Exercise on sheets that contain tellurium: ionisation energy and electron affinity

We start from 11 sheets that contain tellurium. For each of them the table gives the ionisation energy and electron affinity, calculated at the LAK level with VASP.

```
crystal        ionisation energy (eV)  electron affinity (eV)
InTe                            5.572                    3.95
Bi2Te3                          5.625                    4.38
GeBiSbTe4                       5.161                    4.17
SrBiTe2F                        5.426                    4.59
GaTe                            5.454                    3.73
AlTe                            4.947                    3.11
MoTe2                           4.916                    3.81
GeBiSbTe2Se2                    5.717                    4.71
W3MoTe8                         4.761                    3.66
MoTeSe                          5.134                    3.90
Pt2SnTe2Se2S2                   5.851                    4.26
```

Crystals with a higher ionisation energy mostly have a larger electron affinity as well, although this is a tendency rather than a strict rule. InTe and SrBiTe2F go against this. The ionisation energy is higher for InTe (5.572 eV) than for SrBiTe2F (5.426 eV), whereas the electron affinity of InTe, 3.95 eV, is smaller than that of SrBiTe2F, 4.59 eV. One more exception: the ionisation energy is higher for GaTe (5.454 eV) than for GeBiSbTe4 (5.161 eV), but the electron affinity of GaTe, 3.73 eV, is smaller than the 4.17 eV found for GeBiSbTe4. With an ionisation energy of 4.947 eV and 4.916 eV, AlTe and MoTe2 are almost alike in this respect. Their electron affinity is not: 3.11 eV against 3.81 eV. The ionisation energy is highest for Pt2SnTe2Se2S2, at 5.851 eV, and lowest for W3MoTe8, at 4.761 eV. Split the table into the 3 crystals that contain molybdenum and the rest. The mean ionisation energy is 4.937 eV in the first group and 5.469 eV in the second.